Here we have calculated the change in volume per atom and distance to the site's neighbours for 18 point defects in crystals that contain aluminium, using MACE-MPA-0 as the method and MACE as the program, and collected the results in a table.

| crystal | crystal structure | defect | change in volume (%) | mean distance to neighbours (Å) |
|---|---|---|---|---|
| InAlN2 | Cm | P-doped, cell of 36 atoms | 3.12 | 2.350 |
| Al2InSb3 | Cm | Mg-doped, cell of 24 atoms | 1.34 | 2.792 |
| Al6SbAs5 | P3m1 | Sn-doped, cell of 48 atoms | 1.25 | 2.650 |
| LaAlO3 | R-3c | 12.5% Ni | 1.63 | 2.028 |
| Y6AlInN8 | C2/m | 12.5% C | 2.72 | 2.385 |
| AlRu | CsCl type | Pd-doped, cell of 32 atoms | 0.56 | 2.637 |
| Sc3AlN4 | R-3m | 6.25% S | 3.09 | 2.391 |
| ZnAl2Te2Se2 | C2 | 25% Si | -1.99 | 2.470 |
| TaNbAl6 | Cmmm | Zr-doped, −0.75% biaxial strain in the (010) plane, cell of 32 atoms | 0.64 | 2.836 |
| AlGaO3 | Cm | 16.7% Ge | 0.85 | 1.804 |
| Al4As3P | Pmm2 | Ge-doped, −2.4% biaxial strain in the (001) plane, cell of 32 atoms | 1.13 | 2.470 |
| Al3GaAsP3 | Cm | Mg-doped, −1% biaxial strain in the (001) plane, cell of 32 atoms | 0.87 | 2.505 |
| Nb3Al | Pm-3n | Hf-doped, cell of 32 atoms | 0.43 | 3.064 |
| Y2AlSi2 | Immm | 14.3% In | 1.11 | 2.741 |
| Al2CoNi | P4/mmm | 12.5% Pt | 1.71 | 2.559 |
| AlGaAsN | P3m1 | 11.1% Zn | -0.83 | 1.984 |
| Al2InN3 | Cmc2_1 | Mg-doped, cell of 24 atoms | 1.66 | 2.073 |
| YSc3Al2N6 | Cm | 5.56% C | 0.58 | 2.277 |

If we compare the distance to the site's neighbours with the change in volume per atom, no clear pattern appears in these data. If we separate the crystals that contain gallium from the others, we find a mean distance to the site's neighbours of 2.098 Å for these 3 and 2.515 Å for the remaining ones. The distance to the site's neighbours of ZnAl2Te2Se2 with 25% Si (2.470 Å) is almost equal to that of Mg-doped Al3GaAsP3 (2.505 Å), and yet their values of change in volume per atom are clearly apart: -1.99 % for ZnAl2Te2Se2 with 25% Si and 0.87 % for Mg-doped Al3GaAsP3.